The table below lists the band gap and formation energy of 14 crystals of 5 elements, all calculated with PBE in GPAW 26.7.0.

```
crystal,structure,band gap (eV),formation energy (eV/atom)
SrZrHfSnO6,R3m,3.3,-2.87
KYTaBiO6,P4mm,1.8,-2.35
BaTiSnPbO6,P4_2/mmc,2.7,-2.21
Cs2LiSbI4Br2,Pm,0.5,-1.20
Y3ScAl6In2N12,P31m,1.8,-0.98
Sr4Sn2BiSbP4,I4mm,0.0,-0.72
Zr4Zn2In2NiPd,Amm2,0.0,-0.45
CsK3Cd2Hg2Sb4,Pm,0.0,-0.39
Al3InSb2AsP,Pmm2,0.5,-0.27
MnFeNiPdPt4,Amm2,0.0,-0.24
AlGa2In2Sb3As2,Cm,0.0,-0.20
ScGeSnSb3Te8,Pm,0.0,-0.16
Al3In3Bi2SbAs3,Cm,0.0,-0.11
Ni3CuAg3AuSn4,P2/m,0.0,-0.01
```

- If you sort the table by band gap, you will find that a larger band gap generally means a lower formation energy.
- Not every pair follows this pattern. Compare Al3InSb2AsP and Sr4Sn2BiSbP4: Al3InSb2AsP has the larger band gap, 0.5 eV to 0.0 eV, and still its formation energy, −0.27 eV/atom, is higher than the −0.72 eV/atom of Sr4Sn2BiSbP4.
- Ni3CuAg3AuSn4 stands out with the highest formation energy in the table (−0.01 eV/atom), while the lowest formation energy belongs to SrZrHfSnO6 (−2.87 eV/atom).